# Computed Young's modulus, volume per atom and bulk modulus for crystals that contain aluminium

Listed below are 8 crystals that contain aluminium together with their Young's modulus, volume per atom and bulk modulus. These values were obtained from calculations with PET-MAD-S 1.6+D3(BJ) performed in UPET.

\begin{tabular}{lrrrr}
\hline
crystal & structure & Young's modulus (GPa) & volume per atom (Å³) & bulk modulus (GPa) \\
\hline
AlGa4Sb3AsP & P1 & 89.8 & 25.349 & 59.9 \\
Al4SbAs2P & Amm2 & 94.2 & 23.502 & 66.5 \\
Sc4AlIn3N8 & Cm & 340.3 & 11.251 & 208.8 \\
Al6As5P & P3m1 & 104.4 & 22.211 & 73.2 \\
Al4SbAs3 & R3m & 91.1 & 24.116 & 64.9 \\
Al2B3As5 & Cm & 176.6 & 16.838 & 99.0 \\
Al4SbAs2P & Aem2 & 96.7 & 23.454 & 66.3 \\
Al2PN & Pmc2\_1 & 186.3 & 14.629 & 135.2 \\
\hline
\end{tabular}

Without a single exception, the ranking of the crystals by volume per atom was the inverse of their ranking by Young's modulus. Averaged over the 4 crystals that contain antimony, the Young's modulus was 93.0 GPa, compared with 201.9 GPa for the remaining crystals. Among these crystals, AlGa4Sb3AsP had the lowest Young's modulus (89.8 GPa) and Sc4AlIn3N8 the highest (340.3 GPa).

The calculations themselves did not show that all the crystals were attainable, and some were known only as theoretical structures.